## Maximum zone-centre phonon frequency without LO shift and volume per atom of crystals of space group Cmcm, calculated

We calculated maximum zone-centre phonon frequency without LO shift and volume per atom for 12 crystals of space group Cmcm. The runs used PET-OMat-S in UPET. Results are in the table.

```
crystal  max. phonon at Γ, no LO shift (cm⁻¹)  volume per atom (Å³)
ZrSbH3                                1232.75                12.035
CrHSe2                                 929.73                18.961
Na2MoO4                                836.26                15.609
LiH2ClO                               3399.35                11.274
YCrGe2                                 308.66                20.014
LaCrGe2                                263.68                21.698
LaCoPb2                                222.38                25.890
TaCoCu                                 370.69                13.198
Na2FeO4                                858.81                14.176
LuCrGe2                                333.57                19.328
CoRh                                   289.12                12.736
HfTa2C3                                627.64                11.598
```

In most cases, a higher maximum zone-centre phonon frequency without LO shift goes with a smaller volume per atom. The trend fails for CrHSe2 and CoRh. Of the two, CrHSe2 has the higher maximum zone-centre phonon frequency without LO shift, at 929.73 cm⁻¹ against 289.12 cm⁻¹. Yet its volume per atom of 18.961 Å³ is larger than the 12.736 Å³ of CoRh. Na2MoO4 and TaCoCu are another exception. Na2MoO4 has the higher maximum zone-centre phonon frequency without LO shift (836.26 cm⁻¹ against 370.69 cm⁻¹), but its volume per atom is larger (15.609 Å³ against 13.198 Å³).